# Bulk modulus, maximum zone-centre phonon frequency without LO shift and formation energy of crystals that contain barium

We calculated the bulk modulus, maximum zone-centre phonon frequency without LO shift and formation energy of 12 crystals that contain barium. The method was MACE-MPA-0. The calculations ran in MACE.

| crystal | structure | bulk modulus (GPa) | max. phonon at Γ, no LO shift (cm⁻¹) | formation energy (eV/atom) |
|---|---|---|---|---|
| BaSrHfTiO6 | F-43m | 165.8 | 780.25 | -3.383 |
| BaZrO3 | cubic perovskite | 149.7 | 477.43 | -3.381 |
| Ba3HfTi2O9 | Cmm2 | 130.1 | 745.11 | -3.327 |
| Ba3Zr2TiO9 | P-3m1 | 152.7 | 748.78 | -3.325 |
| Ba2ScTaO6 | Amm2 | 124.7 | 735.09 | -3.276 |
| Ba2Sc4ZrNbO12 | Pm | 144.8 | 648.23 | -3.236 |
| KBaZrNbO6 | F-43m | 155.0 | 791.12 | -3.001 |
| BaSrHfRuO6 | F-43m | 167.1 | 754.95 | -2.716 |
| BaTiAl2O6 | P4/mmm | 171.1 | 895.38 | -2.661 |
| Ba2AlSbO6 | P4/mmm | 133.0 | 650.27 | -2.518 |
| BaSrSb2O6 | Cm | 110.4 | 601.65 | -2.169 |
| KBaFe4As4 | C2/m | 93.8 | 276.62 | -0.404 |

Crystals with a higher maximum zone-centre phonon frequency without LO shift mostly have a higher bulk modulus as well. An exception is Ba2ScTaO6. Its maximum zone-centre phonon frequency without LO shift of 735.09 cm⁻¹ is higher than the 477.43 cm⁻¹ of BaZrO3. Its bulk modulus of 124.7 GPa is lower than the 149.7 GPa of BaZrO3.